VASP calculations with PBE+U give the volume per atom and minimum direct gap of the 8 crystals of space group P-4m2 listed here. Mean atomic masses are taken from the formulas rather than computed.

```
crystal    volume per atom (Å³)  minimum direct gap (eV)  mean atomic mass (u)
Cd2TeS                     31.0                      0.4                    96
Si2SnCO8                   17.5                      3.1                    26
MgZnO2                     11.9                      2.3                    30
Mg2TeS                     28.2                      1.7                    52
Zn2TeS                     24.3                      1.1                    73
TiSi2SnO8                  22.0                      3.5                    29
Si2GeSnO8                  21.1                      3.2                    31
ZnCdO2                     14.2                      0.2                    52
```

Minimum direct gap and mean atomic mass tend to move in opposite directions across the table. Zn2TeS and ZnCdO2 run against this trend. The minimum direct gap of Zn2TeS is larger (1.1 eV against 0.2 eV), but its mean atomic mass is higher (73 u against 52 u).

The minimum direct gap is largest for TiSi2SnO8, at 3.5 eV, and smallest for ZnCdO2, at 0.2 eV. The mean minimum direct gap is 3.3 eV for the 3 crystals that contain silicon and 1.1 eV for all others.